## Effective hole mass and band gap of selected crystals of space group P3m1

The following table summarizes calculated effective hole mass and band gap for 17 crystals of space group P3m1. The calculations employed LDA as implemented in SIESTA. Prior to these calculations, all structures had been relaxed using rev-vdW-DF2.

| crystal | hole mass (mₑ) | band gap (eV) |
|---|---|---|
| ScGe2SbTe5 | 0.121 | 0.4 |
| Hf2Se3S | 0.240 | 0.3 |
| HfSn2Se4S2 | 0.268 | 0.3 |
| Sc2GeSb2Te7 | 0.280 | 0.5 |
| Y2GeSb2Te7 | 0.345 | 0.5 |
| ZrSnSe2S2 | 0.595 | 0.5 |
| ZrHfSn2Se4S4 | 0.628 | 0.5 |
| ScGe2SbSe5 | 0.729 | 0.6 |
| W4Te2Se3S3 | 0.763 | 0.4 |
| WMoTe2S2 | 0.888 | 0.4 |
| GaB3P2N2 | 0.958 | 0.6 |
| W2TeSe3 | 1.012 | 0.8 |
| AlB3P2N2 | 1.119 | 0.6 |
| Mo2TeSe3 | 1.223 | 0.7 |
| W2Mo2Te3Se5 | 1.282 | 0.5 |
| WMoTe3Se | 1.375 | 0.6 |
| W3MoTeSe7 | 1.378 | 0.7 |

The effective hole mass generally follows the band gap, being larger in crystals whose band gap is larger. A counterexample is given by ScGe2SbSe5 and W2Mo2Te3Se5. With a band gap of 0.6 eV, ScGe2SbSe5 exceeds W2Mo2Te3Se5 (0.5 eV) in this respect, but its effective hole mass, 0.729 mₑ, is smaller than the 1.282 mₑ found for W2Mo2Te3Se5. The mean effective hole mass is 1.229 mₑ for the 5 crystals that contain molybdenum and 0.588 mₑ for all others.